# Calculated minimum direct gap and effective hole mass of crystals of space group P3m1

Table 1 gives calculated values of minimum direct gap and effective hole mass for 11 crystals of space group P3m1. The calculations used r2SCAN and were run in VASP. The crystal structures were relaxed beforehand with PBE. The mean atomic mass is included for reference. It is obtained from the formula rather than computed.

```
crystal     minimum direct gap (eV)  mean atomic mass (u)  hole mass (mₑ)
Cd5HgTe6                       0.60                127.35            0.17
Zn2TeSe                        0.92                 84.33            0.27
ZnCdSe2                        1.15                 83.93            0.31
GaInP2                         0.96                 61.62            0.23
Al6Sb2As3P                     0.79                 55.10            0.29
AlInP2                         1.65                 50.94            0.31
MgZn2CdO4                      0.80                 41.43            0.73
Na3Li3As2                      1.23                 29.95            0.45
Y2Al3BN6                       2.02                 29.47            1.02
Al2InBN4                       1.51                 29.45            0.70
Na3Li3P2                       1.66                 18.97            0.62
```

The data show a tendency for the effective hole mass and the mean atomic mass to move in opposite directions. A crystal with a larger effective hole mass mostly has a lower mean atomic mass. One exception concerns MgZn2CdO4 and Na3Li3P2. Of the two, MgZn2CdO4 has the larger effective hole mass, at 0.73 mₑ compared with 0.62 mₑ. Its mean atomic mass of 41.43 u is nevertheless higher than the 18.97 u found for Na3Li3P2. Of the crystals listed, Y2Al3BN6 has the largest effective hole mass, at 1.02 mₑ. The smallest effective hole mass belongs to Cd5HgTe6, at 0.17 mₑ.